# Density, degree of spin polarisation near the Fermi level and density of states near the Fermi level of crystals of space group R32

This page collects calculated density, degree of spin polarisation near the Fermi level and density of states near the Fermi level for 10 crystals of space group R32. The calculations used PBE in VASP.

```
crystal    density (g/cm³)  degree of spin polarisation (%)  DOS within 0.2 eV of the Fermi level (states/eV per atom)
HfFe2PbO6             8.63                             42.1                                                      0.590
CaHfRu2O6             7.63                             65.4                                                      0.502
SrHfFe2O6             7.09                             67.1                                                      0.471
ZrTi2PbO6             6.71                             69.9                                                      0.460
CaHfFe2O6             6.64                             78.5                                                      0.487
CaZrRu2O6             6.30                             64.1                                                      0.517
CaTiRu2O6             5.78                             41.1                                                      0.601
LaCo2BO6              5.74                             67.5                                                      0.778
TiCrO3                4.80                              0.9                                                      0.816
LiTiC2O6              2.85                            100.0                                                      0.340
```

A higher degree of spin polarisation near the Fermi level mostly goes with a lower density of states near the Fermi level here. LaCo2BO6 and CaZrRu2O6 go against this tendency. LaCo2BO6 has the higher degree of spin polarisation near the Fermi level (67.5 % against 64.1 %), but its density of states near the Fermi level is higher (0.778 states/eV per atom against 0.517 states/eV per atom). The density of states near the Fermi level ranges from 0.340 states/eV per atom for LiTiC2O6 to 0.816 states/eV per atom for TiCrO3. The density of states near the Fermi level decreases steadily along CaTiRu2O6 0.601 states/eV per atom, CaZrRu2O6 0.517 states/eV per atom, CaHfRu2O6 0.502 states/eV per atom.